This table contains calculated values of density of states near the Fermi level, Fermi velocity, degree of spin polarisation near the Fermi level and net spin moment per atom for 7 crystals of two elements. The calculations used PBEsol and were carried out in FLEUR. Structures used in these calculations had been relaxed with PBE.

| crystal | structure | DOS within 0.2 eV of the Fermi level (states/eV per atom) | mean Fermi velocity (×10⁵ m/s) | degree of spin polarisation (%) | net moment per atom (μB) |
|---|---|---|---|---|---|
| CrN | rock salt | 1.3 | 2.16 | 69 | 1.2 |
| TiCu | CsCl type | 0.9 | 2.83 | 3 | 0.4 |
| CaSm | R-3m | 5.0 | 0.77 | 81 | 3.3 |
| CoO | rock salt | 1.9 | 1.11 | 81 | 1.5 |
| Co3Ru | Cu3Au type | 1.6 | 2.73 | 4 | 0.9 |
| TbSe | rock salt | 5.4 | 0.57 | 94 | 2.8 |
| TiCo3 | Cu3Au type | 1.2 | 2.34 | 71 | 0.7 |

Of all entries, TbSe has the highest degree of spin polarisation near the Fermi level, 94 %, and TiCu the lowest, 3 %. In general, where the degree of spin polarisation near the Fermi level is higher, the Fermi velocity is lower. TiCo3 and CrN deviate from this tendency. TiCo3 has the higher degree of spin polarisation near the Fermi level of the two (71 % against 69 %), yet its Fermi velocity is higher than that of CrN (2.34 ×10⁵ m/s against 2.16 ×10⁵ m/s).